# The band gaps of some crystals with the zinc-blende structure

We calculated the band gaps of 6 crystals with the zinc-blende structure with RPBE. The calculations were run in Elk 10.4.9. The results are in the table. The relaxation of the structures was done beforehand, with PBEsol. The mean atomic mass is fixed by the formula. The calculations do not change it.

<table>
<tr><th>crystal</th><th>band gap (eV)</th><th>mean atomic mass (u)</th></tr>
<tr><td>BN</td><td>4.5</td><td>12.4</td></tr>
<tr><td>SiC</td><td>1.4</td><td>20.0</td></tr>
<tr><td>GaP</td><td>1.7</td><td>50.3</td></tr>
<tr><td>NbP</td><td>0.0</td><td>61.9</td></tr>
<tr><td>AlSb</td><td>1.3</td><td>74.4</td></tr>
<tr><td>WN</td><td>0.0</td><td>98.9</td></tr>
</table>

There is a trend in the table. Crystals with a higher mean atomic mass tend to have a smaller band gap. Compare GaP with SiC. The mean atomic mass is higher for GaP (50.3 u) than for SiC (20.0 u). But the band gap of GaP (1.7 eV) is larger than that of SiC (1.4 eV).

The band gaps here come from RPBE. These are usually smaller than measured band gaps.